For this exercise I calculated the density, mean nearest-neighbour distance and net spin moment per atom of 12 crystals that contain vanadium with LDA, running SIESTA, and collected the results in the table below. Unlike the other columns, the mean atomic mass needs no calculation beyond the formula.

\begin{tabular}{lrrrrr}
\hline
crystal & structure & mean atomic mass (u) & density (g/cm³) & mean nearest-neighbour distance (Å) & net moment per atom (μB) \\
\hline
VPt2Se6 & C2/m & 102 & 8.6 & 2.497 & 0.1 \\
VPt2S6 & C2/m & 70 & 7.0 & 2.359 & 0.1 \\
VPt2Te6 & C2/m & 134 & 9.1 & 2.684 & 0.2 \\
VSnSe2S2 & P3m1 & 65 & 5.3 & 2.513 & 0.2 \\
V4Ge3Sn2C3 & P3m1 & 58 & 6.0 & 2.179 & 0.2 \\
VSnSeS3 & P3m1 & 57 & 4.9 & 2.490 & 0.2 \\
HfV2WO8 & Pmmm & 49 & 7.7 & 1.945 & 0.3 \\
Ti2NbVO8 & C2/m & 31 & 4.9 & 1.944 & 0.2 \\
V2MnNiO7 & C2 & 30 & 4.4 & 1.760 & 0.6 \\
Li8VO6 & R-3 & 13 & 2.9 & 1.896 & 0.1 \\
NbVSe4 & P-6m2 & 77 & 6.3 & 2.535 & 0.1 \\
TiVN2 & P-3m1 & 32 & 5.9 & 2.067 & 0.0 \\
\hline
\end{tabular}

- I see a tendency for mean atomic mass and mean nearest-neighbour distance to go up together, with some exceptions.
- Among the exceptions I count VPt2Se6 and VSnSe2S2. Here the crystal with the higher mean atomic mass, VPt2Se6 (102 u against 65 u), has the smaller mean nearest-neighbour distance (2.497 Å against 2.513 Å).
- Take the series VPt2S6 2.359 Å, VPt2Se6 2.497 Å, VPt2Te6 2.684 Å. One element goes down its group step by step, and each step raises the mean nearest-neighbour distance.
- The largest mean nearest-neighbour distance in the table belongs to VPt2Te6 (2.684 Å), the smallest to V2MnNiO7 (1.760 Å).